Films that contain gallium and their mean nearest-neighbour distance and surface energy

We calculated the mean nearest-neighbour distance and surface energy of 7 films that contain gallium at the MACE-MPA-0+D3(BJ) level with MACE. The values are listed in the table below.

```json
[
  {"crystal": "LiGaS2(100)", "crystal structure": "Pmn2_1", "film": "17.1 Å", "mean nearest-neighbour distance (Å)": 2.2424, "surface energy (J/m²)": 0.5},
  {"crystal": "Al2GaSb3(11-20)", "crystal structure": "P3m1", "film": "6.6 Å", "mean nearest-neighbour distance (Å)": 2.6348, "surface energy (J/m²)": 0.7},
  {"crystal": "GaAs(110)", "crystal structure": "zinc blende", "film": "10.0 Å", "mean nearest-neighbour distance (Å)": 2.4453, "surface energy (J/m²)": 0.8},
  {"crystal": "LaGaO3(11-20)", "crystal structure": "R-3c", "film": "11.1 Å", "mean nearest-neighbour distance (Å)": 2.0369, "surface energy (J/m²)": 1.4},
  {"crystal": "GaInN2(11-20)", "crystal structure": "R-3m", "film": "4.7 Å", "mean nearest-neighbour distance (Å)": 2.1067, "surface energy (J/m²)": 1.9},
  {"crystal": "GaBP2(11-20)", "crystal structure": "R3m", "film": "5.2 Å", "mean nearest-neighbour distance (Å)": 2.0171, "surface energy (J/m²)": 0.8},
  {"crystal": "Al2GaN3(010)", "crystal structure": "Imm2", "film": "9.4 Å", "mean nearest-neighbour distance (Å)": 1.8631, "surface energy (J/m²)": 2.6}
]
```

The values of surface energy span the interval between 0.5 J/m², for LiGaS2(100), and 2.6 J/m², for Al2GaN3(010). On the whole, the surface energy tends to be lower where the mean nearest-neighbour distance is larger. The trend does not hold for GaInN2(11-20) and GaBP2(11-20). The mean nearest-neighbour distance is larger for GaInN2(11-20) (2.1067 Å) than for GaBP2(11-20) (2.0171 Å), but the surface energy of GaInN2(11-20), 1.9 J/m², is higher than the 0.8 J/m² of GaBP2(11-20).